Here we look at 6 films that contain magnesium. The table shows their band gap, electron affinity, surface energy and mean nearest-neighbour distance. We calculated these values with PBE+D3(BJ), using SIESTA 5.4.2.

| crystal | crystal structure | film | band gap (eV) | electron affinity (eV) | surface energy (J/m²) | mean nearest-neighbour distance (Å) |
|---|---|---|---|---|---|---|
| MgSiO3(10-11) | R-3 | 8.0 Å | 3.16 | 2.108 | 2.2 | 1.79 |
| MgZnO2(10-10) | R-3m | 3.5 Å | 1.52 | 3.586 | 2.1 | 2.01 |
| MgSnN2(11-20) | R3m | 6.8 Å | 0.41 | 4.637 | 1.6 | 2.04 |
| MgCdSeS(11-20) | P3m1 | 4.2 Å | 2.90 | 3.352 | 0.6 | 2.47 |
| MgSiSb2(010) | Pna2_1 | 4.5 Å | 0.85 | 4.037 | 0.6 | 2.60 |
| MgTe(10-10) | wurtzite | 15.8 Å | 2.55 | 3.217 | 0.5 | 2.77 |

Which crystal has the largest electron affinity? The answer is MgSnN2(11-20), with 4.637 eV. The smallest electron affinity is found for MgSiO3(10-11), with 2.108 eV. There is a tendency in the table. Crystals with a larger band gap generally show a smaller electron affinity. It holds for most crystals, but not necessarily for all. Be careful with this trend. For MgCdSeS(11-20), the band gap is 2.90 eV and the electron affinity is 3.352 eV. For MgTe(10-10), the band gap is 2.55 eV and the electron affinity is 3.217 eV. Here the larger band gap comes with an electron affinity that is larger.